The band gaps given here for 18 crystals that contain cadmium were obtained by calculation, using GLLB-SC as implemented in GPAW 26.7.0. Structural relaxation was done beforehand with LDA, and the values here were calculated on those structures. The column with the mean atomic mass is derived from the formula of each crystal rather than calculated.

| crystal | mean atomic mass (u) | band gap (eV) |
|---|---|---|
| MgCdS2 (P3m1) | 50.21 | 3.785 |
| Zn3CdS4 (P-43m) | 54.60 | 3.401 |
| K4CdP2 (R-3m) | 47.25 | 3.055 |
| Zn2CdS3 (P3m1) | 56.56 | 2.969 |
| MgCdSe2 (P3m1) | 73.66 | 2.795 |
| Zn5Cd2HgS8 (Pm) | 63.05 | 2.549 |
| MgCdTe2 (P3m1) | 97.98 | 2.496 |
| CdS (zinc blende) | 72.23 | 2.439 |
| Zn3CdSe3S (R3m) | 72.19 | 2.379 |
| CdPbS2 (R3m) | 95.93 | 2.343 |
| ZnCd3Se2S2 (Cmm2) | 78.08 | 2.068 |
| Mg3Cd4HgSe8 (Pm) | 84.68 | 1.935 |
| Zn2CdSe3 (P3m1) | 80.01 | 1.833 |
| ZnCdHgS3 (Imm2) | 79.09 | 1.746 |
| Zn2CdTe3 (P3m1) | 104.33 | 1.732 |
| Cd5HgTe6 (P3m1) | 127.35 | 0.996 |
| Cd3HgTe3Se (R3m) | 124.95 | 0.847 |
| CdHg5Te6 (C2) | 156.75 | 0.764 |

MgCdS2 has the largest band gap in this set, 3.785 eV, while CdHg5Te6 has the smallest, 0.764 eV. Looking at the mean atomic mass and the band gap side by side, one tends to fall as the other rises. Not every pair follows the trend. MgCdTe2, whose mean atomic mass is higher than that of ZnCd3Se2S2 (97.98 u versus 78.08 u), has a band gap of 2.496 eV, which is larger than the 2.068 eV found for ZnCd3Se2S2. Likewise, CdPbS2 has a higher mean atomic mass than ZnCdHgS3 (95.93 u and 79.09 u), yet the band gap of CdPbS2 (2.343 eV) is larger than the band gap of ZnCdHgS3 (1.746 eV). For the 5 crystals in the table that contain tellurium, the band gap averages 1.367 eV, while the remaining crystals average 2.561 eV.